Exercise on crystals that contain nitrogen: elastic constant C44 and maximum zone-centre phonon frequency without LO shift

Using UPET at the PET-OMat-S level, we computed the elastic constant C44 and maximum zone-centre phonon frequency without LO shift of 6 crystals that contain nitrogen. The table collects these results.

| crystal | structure | C44 (GPa) | max. phonon at Γ, no LO shift (cm⁻¹) |
|---|---|---|---|
| Zr5SiN8 | I-4 | 57 | 774.0 |
| ZrTaNb4N6 | P3m1 | 158 | 534.6 |
| Sc2ZrN3 | P-3m1 | 154 | 557.3 |
| TiTaNb5N7 | I4mm | 59 | 566.0 |
| Y2ScInN4 | R3m | 80 | 578.0 |
| GaIn3N4 | P-43m | 92 | 568.8 |

Crystals with a higher maximum zone-centre phonon frequency without LO shift mostly have a lower elastic constant C44, although this is a tendency rather than a strict rule. A counterexample is found in Y2ScInN4 and TiTaNb5N7: 578.0 cm⁻¹ against 566.0 cm⁻¹ in maximum zone-centre phonon frequency without LO shift, so Y2ScInN4 has the higher maximum zone-centre phonon frequency without LO shift, but 80 GPa against 59 GPa in elastic constant C44, so its elastic constant C44 is higher. Although Sc2ZrN3 and TiTaNb5N7 agree closely in maximum zone-centre phonon frequency without LO shift (557.3 cm⁻¹ and 566.0 cm⁻¹), the elastic constant C44 of Sc2ZrN3 is 154 GPa and that of TiTaNb5N7 is 59 GPa.